# Calculated maximum gap near the Fermi level and defect formation energy of point defects in crystals that contain arsenic

This table covers 8 point defects in crystals that contain arsenic. For each crystal it gives the maximum gap near the Fermi level and defect formation energy. The values come from calculations with r2SCAN in VASP.

```
crystal     crystal structure                                              defect  max. gap near the Fermi level (eV)  defect formation energy (eV)
Al3SbAs2                I-4m2                 As-on-Sb antisite, cell of 30 atoms                               1.595                        -0.858
GaAlAs2                    Cm   Al-on-Ga antisite (site 1 of 2), cell of 32 atoms                               1.414                        -0.366
Al5As3P2                  R3m    As-on-P antisite (site 1 of 2), cell of 40 atoms                               1.668                         0.205
Ba2ZnAsN               P2_1/m                   As interstitial, cell of 31 atoms                               0.992                         1.646
Ga3AsN2                Cmc2_1                        As vacancy, cell of 35 atoms                               1.378                         3.468
Ga3InAs4                 Amm2         As vacancy (next to 4 Ga), cell of 31 atoms                               0.347                         3.835
Al5GaAs2P4               P3m1  Al-on-As antisite (next to 4 Al), cell of 36 atoms                               0.431                         4.231
AlGa4AsP4                  Cm          Ga vacancy (site 3 of 4), cell of 29 atoms                               1.736                         4.933
```

Sort the crystals by defect formation energy. The maximum gap near the Fermi level then follows no clear trend. 5 crystals in the table contain aluminium. Their mean maximum gap near the Fermi level is 1.369 eV. The mean for the others is 0.906 eV. The largest maximum gap near the Fermi level in the table belongs to the Ga vacancy in AlGa4AsP4, at 1.736 eV. The smallest belongs to the As vacancy in Ga3InAs4, at 0.347 eV. The defects are neutral. Their energies are for atoms exchanged with the pure elements.